### Computed values of Young's modulus, elastic constant C12 and maximum zone-centre phonon frequency without LO shift, crystals that contain aluminium

For 10 crystals that contain aluminium, we calculated the Young's modulus, elastic constant C12 and maximum zone-centre phonon frequency without LO shift with PET-OMat-S, using UPET 0.3.1. The results are collected in the following table.

```
crystal       structure  Young's modulus (GPa)  C12 (GPa)  max. phonon at Γ, no LO shift (cm⁻¹)
AlB3P2N2           P3m1                    247     115.20                                919.43
Al3Ga2Sb2As3        R3m                     80      32.13                                357.55
TiAl2Ni3          P-3m1                    157     121.45                                313.87
Al2CuRu3          P-3m1                    233     143.43                                333.85
TiAl3Ni4          Im-3m                    164     133.11                                335.99
Al4Ga3Sb5As2        R3m                     73      29.97                                324.00
AlInAg2Te4          I-4                     39      33.07                                286.12
La2AlCo2As         P4mm                     63      39.31                                310.70
TiNbAl2Co4        P-4m2                     95     203.03                                381.83
ZrHfAl4C5           R3m                    315     121.01                                777.27
```

On the whole, a higher Young's modulus tends to come with a higher maximum zone-centre phonon frequency without LO shift. This does not hold for Al2CuRu3 and TiNbAl2Co4. The Young's modulus of Al2CuRu3 is higher (233 GPa against 95 GPa), but its maximum zone-centre phonon frequency without LO shift of 333.85 cm⁻¹ is lower than the 381.83 cm⁻¹ of TiNbAl2Co4. AlB3P2N2 has the highest maximum zone-centre phonon frequency without LO shift of all entries (919.43 cm⁻¹), while AlInAg2Te4 has the lowest (286.12 cm⁻¹).